The values in the table were not taken from experiment but calculated with PBEsol in VASP: they gave the volume per atom, formation energy and density of 9 crystals that contain lead. The mean atomic mass in the table was not a result of the calculations but followed directly from the formula.

```
crystal,structure,volume per atom (Å³),formation energy (eV/atom),density (g/cm³),mean atomic mass (u)
Zn2Pb2SeS3,P3m1,26.3,-0.4937,5.688,90
Cd3PbTe4,Amm2,37.1,-0.2699,5.901,132
ZnSnPb3S5,I4mm,24.0,-0.4863,6.684,97
KPb2IO6,Fm-3m,15.1,-0.9438,7.447,68
CdSn2Pb3Te3Se3,Amm2,29.3,-0.3771,7.510,133
GeSnPb4,P3m1,37.0,0.2812,7.630,170
NbPb2BiO6,Pmm2,16.7,-1.7068,8.069,81
PbTiO3,R3m,12.3,-2.4124,8.174,61
Hf2TiPb3O9,P3m1,13.4,-2.5712,9.643,78
```

When the crystals were compared by formation energy and by volume per atom, a higher formation energy was mostly matched by a larger volume per atom. For ZnSnPb3S5 compared with Zn2Pb2SeS3, the tendency was reversed. The formation energy was −0.4863 eV/atom against −0.4937 eV/atom, while the volume per atom was 24.0 Å³ against 26.3 Å³, so ZnSnPb3S5 had the higher formation energy and still the smaller volume per atom.

Of all entries, GeSnPb4 had the highest formation energy (0.2812 eV/atom) and Hf2TiPb3O9 the lowest formation energy (−2.5712 eV/atom). Taking only the 4 crystals that contain oxygen, we obtained a mean formation energy of −1.9085 eV/atom, compared with −0.2692 eV/atom for all others.